**Volume per atom and density of states near the Fermi level of crystals of space group Pmm2**

Calculation setup: r2SCAN, code unnamed. The table gives volume per atom and density of states near the Fermi level for 12 crystals of space group Pmm2.

```
crystal,volume per atom (Å³),DOS within 0.2 eV of the Fermi level (states/eV per atom)
TaVCN,10.0,0.640
VWSiC,12.5,0.532
TiWSiGe,15.1,0.383
Cu3Ag3Sn2,16.6,0.251
ZnAg6Si,16.6,0.234
ZrWSiGe,17.0,0.475
In2CuAg4Au,17.7,0.298
SnGeSiC,18.1,0.289
Ag5PdSn2,18.2,0.277
CdAg5Sn2,19.5,0.234
TaGeSnC,19.5,0.473
Zr3Ag3Hg2,20.2,0.549
```

Volume per atom and density of states near the Fermi level show no clear relation in this table. Mean density of states near the Fermi level: 0.307 states/eV per atom for the 6 crystals that contain silver, 0.465 states/eV per atom for the remaining ones.